The table below gives the energy above the bulk and layer spacing of 16 sheets that contain antimony, as calculated with PET-MAD-S 1.6+D3(BJ) in UPET 0.3.1.

| crystal | form | energy above the bulk (J/m²) | layer spacing (Å) |
|---|---|---|---|
| InSbSe3 | 2 layers | 0.41 | 9.3426 |
| Sb4Te4SeS | 2 layers | 0.39 | 10.0494 |
| In2Sb2Te3Se3 | 2 layers | 0.38 | 9.6927 |
| BiSbSe3 | 2 layers | 0.37 | 9.6200 |
| Sb2S3 | 3 layers | 0.36 | 9.1329 |
| BiSb3Te6 | 2 layers | 0.36 | 10.5518 |
| BiSb3Te5Se | 2 layers | 0.35 | 10.4103 |
| Bi2Sb4Te3Se6 | 2 layers | 0.35 | 9.8252 |
| Bi3SbTe3Se3 | 2 layers | 0.34 | 10.0688 |
| BiSb3Te3Se3 | 2 layers | 0.34 | 10.0271 |
| BiSb3Te2Se4 | 2 layers | 0.34 | 9.8211 |
| Bi4Sb2Te9 | 2 layers | 0.33 | 10.5870 |
| Sb4Te3S3 | 2 layers | 0.31 | 9.9297 |
| SbBr3 | 4 layers | 0.20 | 6.3369 |
| BiSbBr6 | 2 layers | 0.20 | 6.3778 |
| BiSbI6 | 2 layers | 0.19 | 6.9446 |

- The values of layer spacing lie between 6.3369 Å, found for SbBr3, and 10.5870 Å, found for Bi4Sb2Te9.
- The energy above the bulk and the layer spacing do not appear to be related in any systematic way here.
- The 10 crystals that contain tellurium have a mean layer spacing of 10.0963 Å, while the remaining crystals have a mean of 7.9591 Å.